Results for crystals of space group P4/mmm: formation energy, elastic constant C12 and Young's modulus

For 9 crystals of space group P4/mmm we compute the formation energy, elastic constant C12 and Young's modulus with PET-OMat-S in UPET 0.3.1. The table gives the values.

```json
[
  {"crystal": "Al5PtW2", "formation energy (eV/atom)": -0.1668, "C12 (GPa)": 147.74, "Young's modulus (GPa)": 200},
  {"crystal": "HfTiGe2", "formation energy (eV/atom)": -0.5064, "C12 (GPa)": 132.87, "Young's modulus (GPa)": 96},
  {"crystal": "Zr2TiNbN4", "formation energy (eV/atom)": -1.5475, "C12 (GPa)": 129.84, "Young's modulus (GPa)": 326},
  {"crystal": "MnFe6Co", "formation energy (eV/atom)": 0.0155, "C12 (GPa)": 124.70, "Young's modulus (GPa)": 217},
  {"crystal": "Zr2NiAg", "formation energy (eV/atom)": -0.1899, "C12 (GPa)": 106.47, "Young's modulus (GPa)": 62},
  {"crystal": "TaVFe2", "formation energy (eV/atom)": -0.1401, "C12 (GPa)": 101.08, "Young's modulus (GPa)": 201},
  {"crystal": "Mn3FeNi4", "formation energy (eV/atom)": -0.0332, "C12 (GPa)": 68.97, "Young's modulus (GPa)": 148},
  {"crystal": "Fe4CoNi5", "formation energy (eV/atom)": -0.0482, "C12 (GPa)": 32.94, "Young's modulus (GPa)": 221},
  {"crystal": "LaGa5Ir", "formation energy (eV/atom)": -0.5502, "C12 (GPa)": 23.78, "Young's modulus (GPa)": 128}
]
```

Al5PtW2 gives the highest elastic constant C12, 147.74 GPa. At the other end, LaGa5Ir gives 23.78 GPa. We find no clear connection between the formation energy and the elastic constant C12 here. Grouping the 3 crystals that contain nickel gives a mean elastic constant C12 of 69.46 GPa. Outside this group the mean is 110.00 GPa.